The table below lists the effective electron mass and band gap of 15 crystals of space group Cm that contain nitrogen, all calculated with PBEsol in SIESTA 5.4.2.

| crystal | electron mass (mₑ) | band gap (eV) |
|---|---|---|
| Al7BN8 | 0.452 | 4.078 |
| ScGaIn2N4 | 0.147 | 1.077 |
| YScGaN3 | 0.502 | 2.547 |
| TaNb3N4O4 | 0.865 | 1.710 |
| MgZrAl4N6 | 0.934 | 3.271 |
| Al3Ga3P2N4 | 0.210 | 2.411 |
| Y4Sc2GaInN8 | 0.302 | 0.690 |
| MgAl4GeN6 | 0.284 | 3.231 |
| Ga2InBN4 | 0.190 | 1.096 |
| Sc2InBN4 | 0.193 | 0.903 |
| AlB3PN3 | 0.730 | 0.486 |
| Sc3AlInN5 | 0.580 | 1.180 |
| Sc2AlGaIn2N6 | 0.288 | 1.863 |
| Al2GaN3 | 0.265 | 3.337 |
| Al2InN3 | 0.225 | 1.758 |

Of all the crystals in the table, Al7BN8 has the largest band gap at 4.078 eV, while AlB3PN3 has the smallest at 0.486 eV. Knowing the band gap of a crystal here does not tell you much about its effective electron mass, since the two are not related in any obvious way. For the 7 crystals that contain indium, the band gap averages 1.224 eV, whereas the other crystals come to 2.634 eV on average.